The table lists 8 germanium-doped crystals. For each, the distance to the site's neighbours, gap between filled and empty levels and substitution energy come from r2SCAN+rVV10 calculations run in the unnamed code.

<table>
<tr><th>crystal</th><th>crystal structure</th><th>defect</th><th>mean distance to neighbours (Å)</th><th>gap between filled and empty levels (eV)</th><th>substitution energy (eV)</th></tr>
<tr><td>Al2PbO4</td><td>Ama2</td><td>Ge-doped, cell of 42 atoms</td><td>1.7511</td><td>0.00</td><td>5.7</td></tr>
<tr><td>GaAlN2</td><td>P3m1</td><td>Ge-doped, cell of 48 atoms</td><td>2.2196</td><td>0.00</td><td>7.0</td></tr>
<tr><td>In2O3</td><td>R-3c</td><td>Ge-doped, cell of 40 atoms</td><td>1.9627</td><td>0.00</td><td>1.3</td></tr>
<tr><td>PbTiO3</td><td>P4mm</td><td>Ge-doped, cell of 40 atoms</td><td>2.5421</td><td>1.83</td><td>0.9</td></tr>
<tr><td>Ta2O5</td><td>C2/c</td><td>Ge-doped, cell of 28 atoms</td><td>1.9008</td><td>0.70</td><td>7.2</td></tr>
<tr><td>SrTiO3</td><td>I4/mcm</td><td>Ge-doped, cell of 40 atoms</td><td>1.9049</td><td>2.37</td><td>4.7</td></tr>
<tr><td>As2Te3</td><td>C2/m</td><td>Ge-doped, cell of 30 atoms</td><td>2.8769</td><td>0.00</td><td>0.1</td></tr>
<tr><td>ZnSe</td><td>wurtzite</td><td>Ge-doped, cell of 36 atoms</td><td>2.6700</td><td>1.11</td><td>2.4</td></tr>
</table>

The gap between filled and empty levels does not follow the substitution energy in any clear way in this set.

Defect energies are for neutral defects, with atoms exchanged with the pure elements.